## Table of band gaps for crystals that contain phosphorus

Below are the band gaps of 11 crystals that contain phosphorus. None of these numbers are measured. They come from HSE06 calculations done in the unnamed code. All structures used here come from an earlier relaxation with r2SCAN. Keep in mind that the average atomic mass is simply worked out from the formula and involves no calculation of the crystal.

| crystal | structure | band gap (eV) | mean atomic mass (u) |
|---|---|---|---|
| In4Sb3P | P-43m | 0.3 | 106.94 |
| Cd3P2 | Pn-3m | 0.0 | 79.84 |
| AlIn2SbP2 | P3m1 | 0.9 | 73.39 |
| AlIn3As2P2 | R3m | 1.2 | 72.90 |
| ZnGeAsP | P-4 | 1.7 | 60.98 |
| Al4GaInAs2P4 | C2 | 2.1 | 47.18 |
| YP5 | P2_1/m | 0.7 | 40.63 |
| GaB2P3 | P3m1 | 0.8 | 30.71 |
| AlP | P4_2/mnm | 2.5 | 28.98 |
| Mg3P2 | Ia-3 | 2.2 | 26.97 |
| B4AsP3 | Cm | 1.7 | 26.39 |

The band gap and the mean atomic mass broadly run in opposite directions here. A larger band gap usually means a lower mean atomic mass, though not in every case. An example that does not fit is AlIn3As2P2 against YP5: 1.2 eV against 0.7 eV in band gap, but 72.90 u against 40.63 u in mean atomic mass, so the mean atomic mass of AlIn3As2P2 is higher.